For 10 crystals of four elements, the minimum direct gap and density given here were computed at the PBEsol level using VASP.

```
crystal             minimum direct gap (eV)  density (g/cm³)
Al4In2As3P3 (Cm)                       1.52            3.906
Al2Ga4As5P (P3m1)                      0.74            4.576
HfSi4GeN8 (Pm)                         2.85            4.799
Rb2GaInSe4 (I-42m)                     1.91            4.872
ZnCd5SeS5 (P3m1)                       0.71            4.914
Sc3Al3InN7 (I4mm)                      0.29            4.920
BaSrLi2F6 (P4/mmm)                     6.61            4.959
V2AgBiO7 (C2)                          1.72            5.398
Cs2BiSbTe4 (C2/m)                      1.21            5.897
KYHf2O6 (P4/mmm)                       3.32            7.279
```

The highest density in the table belongs to KYHf2O6 (7.279 g/cm³), and the lowest to Al4In2As3P3 (3.906 g/cm³). Within this table, knowing the minimum direct gap of a crystal gives little indication of its density. The 3 crystals that contain aluminium have a mean density of 4.467 g/cm³, compared with 5.445 g/cm³ for the others.